I run PBE+D4 calculations in CP2K 2026.2 for 7 films that contain oxygen, and the table shows the resulting electron affinity, ionisation energy and band gap. I relaxed the crystal structures beforehand with PBE, a different method from the one behind these values.

\begin{tabular}{lrrrrr}
\hline
crystal & crystal structure & film & electron affinity (eV) & ionisation energy (eV) & band gap (eV) \\
\hline
TeO3(11-20) & R-3c & 5.1 Å & 8.0 & 8.7 & 0.8 \\
LuAlO3(11-20) & R3c & 7.9 Å & 2.5 & 6.1 & 3.6 \\
LuInO3(100) & C2/m & 5.8 Å & 3.9 & 6.0 & 2.1 \\
Al2O3(10-11) & R-3c & 4.0 Å & 3.7 & 7.0 & 3.3 \\
MgO(001) & rock salt & 17.0 Å & 1.4 & 5.2 & 3.8 \\
BaO(110) & rock salt & 11.9 Å & 1.1 & 2.7 & 1.6 \\
Sr4As2O(100) & I4/mmm & 4.9 Å & 1.8 & 2.7 & 0.8 \\
\hline
\end{tabular}

As a rule, though not a strict one, a crystal with a larger electron affinity also has a higher ionisation energy. LuInO3(100) and LuAlO3(11-20) go against this: LuInO3(100) has the larger electron affinity (3.9 eV against 2.5 eV), yet its ionisation energy is lower, 6.0 eV against 6.1 eV.